For each of 9 crystals of three elements, the mean nearest-neighbour distance and Fermi velocity given in the table were obtained from LDA calculations carried out with SIESTA.

```
crystal  structure  mean nearest-neighbour distance (Å)  mean Fermi velocity (×10⁵ m/s)
HfTeSe         R3m                                 2.73                           2.661
TaVN2        P-3m1                                 2.10                           3.015
Mg2ScTa       Pmm2                                 2.85                           3.060
TiNi2Sn    Heusler                                 2.59                           3.112
VWN            R3m                                 2.04                           3.522
PtSeS         P3m1                                 2.45                           4.240
TaAlRu2     P4/mmm                                 2.63                           4.941
SnTeS          R3m                                 2.85                           6.577
ZnGeSe        P3m1                                 2.62                           8.269
```

Taken across the table, Fermi velocity and mean nearest-neighbour distance vary without any evident pattern between them. A comparison of TaVN2 and Mg2ScTa shows that a nearly equal Fermi velocity (3.015 ×10⁵ m/s, 3.060 ×10⁵ m/s) can go with a clearly different mean nearest-neighbour distance (2.10 Å, 2.85 Å).